Table of band gaps for crystals of space group P-3m1

Here we collect the band gaps of 8 crystals of space group P-3m1. The values come from calculations with PBE+D3(BJ), run in GPAW. The mean atomic mass is not a calculated result. It follows from the formula. Band gaps from PBE+D3(BJ) are typically below the measured values.

<table>
<tr><th>crystal</th><th>band gap (eV)</th><th>mean atomic mass (u)</th></tr>
<tr><td>Mg3H4Se5</td><td>2.465</td><td>39</td></tr>
<tr><td>Zr3HfS8</td><td>0.678</td><td>59</td></tr>
<tr><td>ZrHf4Ti3S16</td><td>0.209</td><td>61</td></tr>
<tr><td>Nb2TeS3</td><td>0.000</td><td>68</td></tr>
<tr><td>Hf5Se4S6</td><td>0.487</td><td>93</td></tr>
<tr><td>Ti2Pt3Se10</td><td>0.000</td><td>98</td></tr>
<tr><td>Pt3Se4S2</td><td>0.000</td><td>107</td></tr>
<tr><td>ZrPt3Se8</td><td>0.000</td><td>109</td></tr>
</table>

The band gap and the mean atomic mass tend to move in opposite directions. A larger band gap usually goes with a lower mean atomic mass. Hf5Se4S6 and ZrHf4Ti3S16 break the pattern. The band gap is 0.487 eV for Hf5Se4S6 and 0.209 eV for ZrHf4Ti3S16. The mean atomic mass is 93 u for Hf5Se4S6 and 61 u for ZrHf4Ti3S16, so that of Hf5Se4S6 is higher. Crystals that contain platinum number 3. On average their band gap is 0.000 eV, against 0.768 eV for the others.